The following table covers 12 crystals of two elements. It shows their calculated densities of states near the Fermi level, obtained with PBE+D3 in GPAW. These results rest on structures relaxed with PBE, which is another method than the one used here. Unlike the other columns, the mean atomic mass was not computed. It is simply read off from the formula.

| crystal | mean atomic mass (u) | DOS within 0.2 eV of the Fermi level (states/eV per atom) |
|---|---|---|
| SrSi (Cmcm) | 58 | 0.377 |
| LiCu2 (CdI2 type) | 45 | 0.293 |
| ZnAg (CsCl type) | 87 | 0.250 |
| Al2Cu (antifluorite) | 39 | 0.278 |
| BaSi (Cmcm) | 83 | 0.334 |
| SiC (rock salt) | 20 | 0.160 |
| CuSe (wurtzite) | 71 | 0.813 |
| LiAg2 (CdI2 type) | 74 | 0.295 |
| Ag3Sn (Pmmn) | 111 | 0.289 |
| LiAu2 (CdI2 type) | 134 | 0.236 |
| CuSe (NiAs type) | 71 | 0.649 |
| In2Au3 (P-3m1) | 164 | 0.293 |

For the density of states near the Fermi level, the two ends of the range are CuSe (wurtzite) and SiC. CuSe (wurtzite) sits at the top with 0.813 states/eV per atom, and SiC sits at the bottom with 0.160 states/eV per atom. Knowing the density of states near the Fermi level of a crystal here tells us little about its mean atomic mass. The two are not clearly related. LiCu2 and Ag3Sn have nearly the same density of states near the Fermi level, 0.293 states/eV per atom and 0.289 states/eV per atom. Their values of mean atomic mass, however, differ clearly: 45 u against 111 u. Consider the series LiCu2 0.293 states/eV per atom, LiAg2 0.295 states/eV per atom, LiAu2 0.236 states/eV per atom. Only one element changes, moving down a group, but the density of states near the Fermi level neither rises nor falls all the way. It helps to look at a subset. Among the crystals, 4 contain copper. Their mean density of states near the Fermi level is 0.508 states/eV per atom, against 0.279 states/eV per atom for the remaining ones.